**Crystals that contain niobium, mean nearest-neighbour distance and density**

The table lists mean nearest-neighbour distance and density for 9 crystals that contain niobium, calculated with HSE06 in the unnamed code. The mean atomic mass is not a calculated result. It follows from the formula.

| crystal | mean atomic mass (u) | mean nearest-neighbour distance (Å) | density (g/cm³) |
|---|---|---|---|
| NbO2 (Pa-3) | 41.63 | 2.05 | 6.527 |
| NbB (rock salt) | 51.86 | 2.29 | 7.138 |
| NbCr2 (cubic Laves) | 65.63 | 2.57 | 8.068 |
| La2TaNbS8 (C2) | 67.35 | 2.45 | 4.776 |
| HfNb5B4 (P4/m) | 68.63 | 2.22 | 8.892 |
| Li2TaNbSe6 (R3) | 76.16 | 2.46 | 5.718 |
| NbSe (WC type) | 85.94 | 2.62 | 8.199 |
| Nb3In (P4/mmm) | 98.38 | 2.86 | 8.741 |
| Ta4Nb (I4/m) | 163.34 | 2.82 | 15.005 |

The mean nearest-neighbour distance of Nb3In, 2.86 Å, is the largest in the table. That of NbO2, 2.05 Å, is the smallest. As a tendency, mean atomic mass is higher in crystals whose mean nearest-neighbour distance is larger. NbCr2 and HfNb5B4 depart from this. The mean nearest-neighbour distance of NbCr2 is larger (2.57 Å against 2.22 Å), but its mean atomic mass is lower (65.63 u against 68.63 u).